**Values of band gap, density and effective hole mass in crystals of space group I-42m**

Calculated band gap, density and effective hole mass (method PBE, code VASP) are tabulated for 9 crystals of space group I-42m. Compared with measurement, PBE band gaps are usually too small. Slightly too large volumes, and hence slightly too low densities, are usual for PBE. Calculations of this kind say nothing about synthesisability. Some of the crystals listed are known only on paper.

```
crystal,band gap (eV),density (g/cm³),hole mass (mₑ)
Zn2InAgSe4,0.38,5.311,0.128
Zr3HfSe8,0.56,6.149,0.320
TiCdCu2Te4,0.30,5.583,0.467
Zr2HfTiS8,0.72,4.488,0.565
InTl2SbS4,0.92,5.313,0.602
ZrAl2PbO6,2.08,6.994,0.798
SrZrAl2O6,2.85,5.232,1.016
YScAl2O6,3.01,4.734,1.112
ZrHf2SnO8,3.59,8.355,1.587
```

ZrHf2SnO8 has the largest band gap in the table (3.59 eV), and TiCdCu2Te4 has the smallest band gap (0.30 eV). The effective hole mass follows the band gap in most cases: a larger band gap, a larger effective hole mass. Compare Zn2InAgSe4 and TiCdCu2Te4: band gap 0.38 eV and 0.30 eV, effective hole mass 0.128 mₑ and 0.467 mₑ. Despite the larger band gap, Zn2InAgSe4 has the smaller effective hole mass. The mean band gap is 2.88 eV for the 4 crystals that contain oxygen and 0.58 eV for all others.